### Transverse speed of sound and longitudinal speed of sound in crystals that contain tantalum

Here we compare 13 crystals that contain tantalum. We calculate their transverse speed of sound and longitudinal speed of sound with PET-OMat-S, using UPET.

```
crystal,transverse speed of sound (km/s),longitudinal speed of sound (km/s)
Ti2TaN3 (R32),4.711,7.857
TaNbCo4 (R-3m),3.205,5.702
TaIr3 (Cu3Au type),3.101,5.254
TaWMo2N4 (Amm2),3.681,6.891
TaW7 (P2/m),2.588,4.904
TaNbMoP3 (Amm2),3.854,6.596
NaTaO3 (cubic perovskite),4.058,7.144
TaNbW2C4 (P2/m),3.591,6.489
TaW3CN3 (P3m1),3.252,6.056
ScTaRu2 (Heusler),3.075,5.515
Ta4Si3Ge (Pmmm),2.602,4.889
Ta2Ni (I4/mcm),2.183,4.476
TaWMo2N4 (P3m1),4.145,7.123
```

On the whole, the crystals with the higher longitudinal speed of sound also have the higher transverse speed of sound. TaWMo2N4 (Amm2) and TaNbMoP3 break the tendency. The longitudinal speed of sound is higher for TaWMo2N4 (Amm2) (6.891 km/s, against 6.596 km/s), while the transverse speed of sound is lower for TaWMo2N4 (Amm2) (3.681 km/s, against 3.854 km/s).